Computed electron affinity, ionisation energy and energy above the bulk of sheets that contain oxygen

The following table covers 7 sheets that contain oxygen. It shows their calculated electron affinity, ionisation energy and energy above the bulk, obtained with PBE+D3 in CP2K.

```
crystal          form  electron affinity (eV)  ionisation energy (eV)  energy above the bulk (J/m²)
AlHO2        2 layers                   0.947                     5.8                         1.169
Bi2S2O   single layer                   4.184                     5.2                         0.675
SnO          2 layers                   3.371                     4.5                         0.438
Ge2CO2       2 layers                   6.049                     7.6                         0.394
PbO          2 layers                   2.361                     4.6                         0.348
AlClO        2 layers                   2.125                     7.9                         0.242
ZnSn2O3      2 layers                   3.009                     4.2                         0.172
```

The energy above the bulk is highest for AlHO2 (1.169 J/m²) and lowest for ZnSn2O3 (0.172 J/m²). We find no clear trend connecting energy above the bulk and ionisation energy for these crystals.